Table of electron affinity, minimum direct gap and ionisation energy, calculated with r2SCAN in GPAW 26.7.0, covering 20 films with (010) faces. Before these runs the structures were relaxed with a different method, PBEsol.

| crystal | crystal structure | film | electron affinity (eV) | minimum direct gap (eV) | ionisation energy (eV) |
|---|---|---|---|---|---|
| Ge5Sn(010) | Imm2 | 18.5 Å, H-capped | 3.896 | 0.543 | 4.286 |
| CaAgSb(010) | Pnma | 6.8 Å | 3.602 | 0.673 | 4.275 |
| Si3Sn(010) | Fmm2 | 19.2 Å, H-capped | 3.803 | 0.704 | 4.400 |
| Si3GeBr(010) | – | 13 Å, H-capped, Br at the surface | 4.819 | 0.754 | 5.501 |
| Al2GaAs3(010) | Imm2 | 6.0 Å | 4.886 | 0.954 | 5.408 |
| CuAsS(010) | Pnma | 5.6 Å | 4.005 | 1.066 | 5.072 |
| Cu2BrCl(010) | Pmc2_1 | 19.9 Å | 3.992 | 1.174 | 5.166 |
| AlGaInAs3(010) | Cm | 8.2 Å | 3.953 | 1.572 | 5.358 |
| Ga4InAs2P3(010) | Cm | 7.9 Å | 4.001 | 1.651 | 5.401 |
| AlGa2As3(010) | Imm2 | 18.1 Å | 4.196 | 1.664 | 5.377 |
| Ga3AsP2(010) | Cm | 17.5 Å | 4.142 | 1.692 | 5.415 |
| InTlI2(010) | – | 12 Å, Tl at the surface | 2.638 | 1.778 | 4.160 |
| AlGa2As2P(010) | Imm2 | 11.9 Å | 4.203 | 1.840 | 5.462 |
| Ga2InP3(010) | Imm2 | 17.7 Å | 4.412 | 1.853 | 5.530 |
| Ga3AlN4(010) | Cm | 4.7 Å | 3.844 | 1.921 | 5.765 |
| Al2GaP3(010) | Imm2 | 17.4 Å | 4.356 | 1.956 | 5.817 |
| Zn2Cd2TeSe3(010) | Cm | 6.3 Å | 3.580 | 2.263 | 5.843 |
| RbInBr4(010) | P2_1/c | 10.8 Å | 4.222 | 3.125 | 7.079 |
| ZnCdF4(010) | Cmmm | 14.0 Å | 5.090 | 3.300 | 8.386 |
| Li2TiO3(010) | Immm | 7.9 Å | 2.672 | 3.626 | 6.299 |

ZnCdF4(010) has the highest ionisation energy, at 8.386 eV. InTlI2(010) has the lowest, at 4.160 eV. There is a general tendency here for a higher ionisation energy to go with a larger minimum direct gap. Compare Si3GeBr(010) with InTlI2(010): Si3GeBr(010) has the higher ionisation energy (5.501 eV against 4.160 eV) but the smaller minimum direct gap (0.754 eV against 1.778 eV).